## Crystals that contain cobalt, calculated net spin moment per atom and volume per atom

Calculations with PBE in VASP gave net spin moment per atom and volume per atom for 14 crystals that contain cobalt, as tabulated below.

| crystal | structure | net moment per atom (μB) | volume per atom (Å³) |
|---|---|---|---|
| YCo6Ni6B6 | R-3m | 0.05 | 9.9 |
| Fe5Co | P-3m1 | 1.54 | 11.0 |
| Co7W | Pmm2 | 1.08 | 11.4 |
| CoNi6Pt | P4/mmm | 0.75 | 11.6 |
| Fe3Co2Rh | Pmma | 2.19 | 12.2 |
| YFe8CoGe2 | I4_1/amd | 1.50 | 13.4 |
| V9Ga3InCo3 | Pm | 0.00 | 13.4 |
| CaMg2Co6Ni3 | R-3m | 0.83 | 13.5 |
| Nb3Co4Si7 | Cmcm | 0.00 | 13.7 |
| SrCo6As4 | P-6m2 | 0.04 | 13.8 |
| TiAl2Co | Heusler | 0.35 | 13.9 |
| Al10Co3Rh | P6_3/mmc | 0.00 | 14.3 |
| Tl2CoPd5B2 | P4/mbm | 0.00 | 15.1 |
| Y5In4Co2 | Pbam | 0.00 | 23.4 |

Crystals with a larger volume per atom mostly have a smaller net spin moment per atom. An exception: YFe8CoGe2 has a volume per atom of 13.4 Å³ against 9.9 Å³ for YCo6Ni6B6, so the larger value, but a net spin moment per atom of 1.50 μB against 0.05 μB, which is larger. Values of volume per atom range from 9.9 Å³ for YCo6Ni6B6 to 23.4 Å³ for Y5In4Co2.

With PBE, calculated volumes are usually a little too large, which makes the densities slightly too low.